### Substitution energy and maximum atomic spin moment across iron-doped crystals

Calculated values of substitution energy and maximum atomic spin moment for 15 iron-doped crystals follow. All runs used PBEsol in Quantum ESPRESSO.

```
crystal,crystal structure,defect,substitution energy (eV),max. spin moment of an atom (μB)
MgRuSn4,I4/mcm,"Fe-doped, cell of 24 atoms",1.03,0.6
MoS2,–,"Fe-doped, sheet, cell of 36 atoms",3.17,1.2
Cr2WP3,P-6m2,"Fe-doped, cell of 24 atoms",0.52,1.2
Sr3CrN3,P6_3/m,"Fe-doped, cell of 28 atoms",1.08,1.4
Sr2NiWO6,I4/m,"Fe-doped, cell of 40 atoms",-0.48,1.6
BaSrTi2O6,Cm,"Fe-doped, cell of 30 atoms",6.36,1.6
BaTiO3,R3m,"Fe-doped, −3% biaxial strain in the (0001) plane, cell of 35 atoms",6.32,1.6
Mg2SiSnO6,R3,"Fe-doped, cell of 40 atoms",4.94,1.6
TiAlRu2,Heusler,"Fe-doped, cell of 32 atoms",0.59,1.7
LaNi2Ge2,I4/mmm,"Fe-doped, cell of 25 atoms",0.63,1.9
AlGa2P3,P3m1,"Fe-doped, cell of 24 atoms",1.85,2.3
Cr2CuSe4,spinel,"Fe-doped, cell of 28 atoms",0.80,2.7
MnMoO4,P2/c,"Fe-doped, cell of 24 atoms",1.10,3.7
MgMnO2,C2/m,"Fe-doped, cell of 32 atoms",0.92,4.0
MnAuSb,half-Heusler,"Fe-doped, cell of 24 atoms",0.89,4.2
```

Across these entries, maximum atomic spin moment and substitution energy vary without a clear connection. All defects are neutral. Their energies refer to exchange of atoms with the pure elements.